**Calculated mean nearest-neighbour distance and band gap for crystals of space group C2/m that contain oxygen**

This brief covers 6 crystals of space group C2/m that contain oxygen. The mean nearest-neighbour distance and band gap in the table come from my BEEF-vdW calculations in VASP.

| crystal | mean nearest-neighbour distance (Å) | band gap (eV) |
|---|---|---|
| La2Si2O7 | 1.785 | 4.46 |
| Sc2Ge2O7 | 1.827 | 4.26 |
| TiO2 | 1.866 | 2.70 |
| NbGaO4 | 1.896 | 3.63 |
| ScAl2Ag3O6 | 2.013 | 1.60 |
| Sr2Sb2S3O2 | 2.358 | 1.22 |

As a rule, the mean nearest-neighbour distance is smaller where the band gap is larger, with some exceptions. NbGaO4 and TiO2 do not fit the tendency. With 3.63 eV against 2.70 eV, NbGaO4 has the larger band gap, while its mean nearest-neighbour distance of 1.896 Å is larger than the 1.866 Å of TiO2. For band gap, the range runs from 1.22 eV for Sr2Sb2S3O2 up to 4.46 eV for La2Si2O7.